The table below lists the formation energy, volume per atom and density of 12 crystals of space group Pmmm, calculated with PET-OMat-S in UPET.

```
crystal,formation energy (eV/atom),volume per atom (Å³),density (g/cm³)
Mn2HgGe,0.1930,15.78,10.1
Mn2CoNi,0.0047,10.62,8.9
FePt2Re,-0.1021,14.51,18.1
Mn2Ni5Pd,-0.1245,11.91,8.9
CaAlAgAs2,-0.1326,27.75,3.9
TiTaGe2,-0.1895,16.47,9.4
HfNbGa4,-0.1985,17.32,8.8
Zr2SiGeTe8,-0.2482,32.25,5.6
AlAgPtRh,-0.4030,15.17,11.8
NiIr2RuSi8,-0.4192,14.99,7.1
PbSnS2,-0.4855,26.02,6.2
LiLaCdSb2,-0.5823,26.59,6.3
```

The highest density in the table belongs to FePt2Re, at 18.1 g/cm³, and the lowest to CaAlAgAs2, at 3.9 g/cm³. On the whole, the volume per atom tends to fall as the density rises. Compare AlAgPtRh with Mn2CoNi: the former has the higher density, at 11.8 g/cm³ against 8.9 g/cm³, but its volume per atom of 15.17 Å³ is larger than the 10.62 Å³ of Mn2CoNi. AlAgPtRh is the denser of the two even though it has the larger volume per atom. The reason is that its atoms are heavier on average, at 108.2 u against 56.9 u for Mn2CoNi.